## Crystals of four elements, maximum atomic spin moments

Table of maximum atomic spin moments for 10 crystals of four elements. The calculations were done in VASP 6.6.1 with AM05. The structures used here were relaxed with PBEsol first. The column for mean atomic mass is just taken from the formula, no calculation involved.

```
crystal      structure  max. spin moment of an atom (μB)  mean atomic mass (u)
TiMo3CN3          P3m1                             0.231                  48.7
Mn9Cu3C2N        P-3m1                             2.087                  48.2
Hf2VMn4W          R-3m                             0.004                 101.4
Fe3Ir6Si2Ge      P-3m1                             2.850                 120.8
CaMnSeS             Cm                             4.245                  51.5
HfTiV2O8          C222                             0.954                  38.0
MnAlBi2O6           R3                             3.564                  59.6
CoPd2IrGe2      P4/nmm                             0.217                 101.5
Nb2VWO8           Cmm2                             1.549                  45.7
Mn6Fe3Si2Ge      P-3m1                             2.064                  52.2
```

We see no clear connection between mean atomic mass and maximum atomic spin moment for these crystals. A close match in mean atomic mass doesn't mean a close maximum atomic spin moment. Compare TiMo3CN3 (48.7 u, 0.231 μB) with Mn9Cu3C2N (48.2 u, 2.087 μB).